The following table holds 11 films with (11-20) faces together with their band gap, ionisation energy and electron affinity, all calculated by me with optB86b-vdW in VASP 6.6.1. Before these calculations, I relaxed the crystal structures with PBEsol.

```json
[
  {"crystal": "SiGeSn2(11-20)", "crystal structure": "R3m", "film": "4.3 Å, H-capped", "band gap (eV)": 1.74, "ionisation energy (eV)": 5.06, "electron affinity (eV)": 3.315},
  {"crystal": "BaCaS2(11-20)", "crystal structure": "R-3m", "film": "8.5 Å", "band gap (eV)": 2.15, "ionisation energy (eV)": 4.28, "electron affinity (eV)": 2.127},
  {"crystal": "MgZnO2(11-20)", "crystal structure": "P3m1", "film": "4.9 Å", "band gap (eV)": 2.24, "ionisation energy (eV)": 5.86, "electron affinity (eV)": 3.623},
  {"crystal": "GaInAsN(11-20)", "crystal structure": "P3m1", "film": "5.6 Å", "band gap (eV)": 0.43, "ionisation energy (eV)": 5.24, "electron affinity (eV)": 4.811},
  {"crystal": "NaAlO2(11-20)", "crystal structure": "R-3m", "film": "5.7 Å", "band gap (eV)": 3.53, "ionisation energy (eV)": 5.77, "electron affinity (eV)": 2.237},
  {"crystal": "TaAgO3(11-20)", "crystal structure": "R-3c", "film": "11.0 Å", "band gap (eV)": 1.92, "ionisation energy (eV)": 5.83, "electron affinity (eV)": 3.909},
  {"crystal": "Ge2TeS(11-20)", "crystal structure": "R3m", "film": "6.0 Å", "band gap (eV)": 0.52, "ionisation energy (eV)": 4.85, "electron affinity (eV)": 4.327},
  {"crystal": "CdPbSeS(11-20)", "crystal structure": "R3m", "film": "6.1 Å", "band gap (eV)": 2.04, "ionisation energy (eV)": 5.31, "electron affinity (eV)": 3.275},
  {"crystal": "MgCd2S3(11-20)", "crystal structure": "P3m1", "film": "4.1 Å", "band gap (eV)": 2.46, "ionisation energy (eV)": 6.31, "electron affinity (eV)": 3.844},
  {"crystal": "CdPbTe2(11-20)", "crystal structure": "R-3m", "film": "4.4 Å", "band gap (eV)": 1.00, "ionisation energy (eV)": 5.00, "electron affinity (eV)": 4.002},
  {"crystal": "AlTlAsP(11-20)", "crystal structure": "P3m1", "film": "10.3 Å", "band gap (eV)": 0.63, "ionisation energy (eV)": 5.08, "electron affinity (eV)": 4.442}
]
```

In most cases, the crystal with the larger electron affinity has the smaller band gap. Not every pair follows this. For MgCd2S3(11-20) the electron affinity is 3.844 eV and for CdPbSeS(11-20) it is 3.275 eV, so MgCd2S3(11-20) has the larger electron affinity, yet the band gap of MgCd2S3(11-20), 2.46 eV, is larger than that of CdPbSeS(11-20), 2.04 eV. The band gap is largest for NaAlO2(11-20), with 3.53 eV, and smallest for GaInAsN(11-20), with 0.43 eV.